We start from a table of 6 crystals of space group I4/mcm that contain aluminium. For each one it gives the lattice parameter a and density of states near the Fermi level, as calculated with PBEsol in VASP 6.6.1.

| crystal | a (Å) | DOS within 0.2 eV of the Fermi level (states/eV per atom) |
|---|---|---|
| Th2Al | 7.60 | 0.98 |
| Zr2Al | 6.79 | 1.09 |
| Hf2Al | 6.76 | 1.01 |
| Al2Au | 6.21 | 0.35 |
| Al2Cu | 6.02 | 0.34 |
| AlPt3 | 5.45 | 0.49 |

- Looking down the density of states near the Fermi level column, the largest value belongs to Zr2Al (1.09 states/eV per atom) and the smallest to Al2Cu (0.34 states/eV per atom).
- Crystals with a higher density of states near the Fermi level mostly have a larger lattice parameter a as well.
- A case that runs against it is Zr2Al, whose density of states near the Fermi level of 1.09 states/eV per atom exceeds the 0.98 states/eV per atom of Th2Al, while its lattice parameter a of 6.79 Å is smaller than the value for Th2Al, 7.60 Å.